### Crystals of space group P4/mmm, mean nearest-neighbour distances

For 15 crystals of space group P4/mmm I ran PBE calculations in GPAW to get the mean nearest-neighbour distances. The values are in the table. The mean atomic mass is not a result of the calculations. It follows from the formula.

| crystal | mean atomic mass (u) | mean nearest-neighbour distance (Å) |
|---|---|---|
| LaIn2Sn | 121.81 | 3.3402 |
| Mg6HgSn | 58.14 | 3.1340 |
| AlGa | 48.35 | 2.8906 |
| NaGaTeSe | 74.82 | 2.8655 |
| ZrHfSe4 | 97.60 | 2.8433 |
| Y2Ga8Co | 72.23 | 2.7642 |
| LuScP2 | 70.47 | 2.7115 |
| Sr2LiCBr | 54.82 | 2.6328 |
| Cu3Pd | 74.26 | 2.6305 |
| GaFe6Pt | 74.98 | 2.5848 |
| CoRu | 80.00 | 2.5794 |
| Li4SeS | 23.13 | 2.5245 |
| Nb2SiN | 56.98 | 2.3980 |
| W2SiN | 102.44 | 2.3607 |
| NbPb2BiO6 | 81.23 | 2.2434 |

I get the smallest mean nearest-neighbour distance for NbPb2BiO6 (2.2434 Å) and the largest mean nearest-neighbour distance for LaIn2Sn (3.3402 Å). In these crystals the mean atomic mass and the mean nearest-neighbour distance look unrelated.